Calculated band gap and electron affinity of films with (11-20) faces

The following values of the band gap and electron affinity refer to 9 films with (11-20) faces and were obtained from PBE calculations performed with ABINIT.

| crystal | crystal structure | film | band gap (eV) | electron affinity (eV) |
|---|---|---|---|---|
| GaAlP2(11-20) | R3m | 5.8 Å | 0.55 | 5.03 |
| Al5As2P3(11-20) | R3m | 7.9 Å | 1.29 | 4.29 |
| Si5Sn(11-20) | P3m1 | 4.0 Å, H-capped | 2.06 | 3.04 |
| CaHCl(11-20) | P6_3/mmc | 5.8 Å | 2.84 | 1.74 |
| Li4SeS(11-20) | R-3m | 6.2 Å | 2.94 | 2.31 |
| MgAlGaO4(11-20) | R3m | 7.9 Å | 2.36 | 3.43 |
| Mg2AsI(11-20) | R3m | 4.5 Å | 1.90 | 3.35 |
| AlGa2B2P5(11-20) | R3m | 7.2 Å | 0.97 | 4.38 |
| Cs3HBr2(11-20) | P-6m2 | 4.9 Å | 2.68 | 1.19 |

Taken as a whole, the data suggest that a larger electron affinity is usually accompanied by a smaller band gap. Li4SeS(11-20) and Cs3HBr2(11-20) illustrate that the relation is not strict: Li4SeS(11-20) has the larger electron affinity of the two (2.31 eV against 1.19 eV), yet the larger band gap (2.94 eV against 2.68 eV).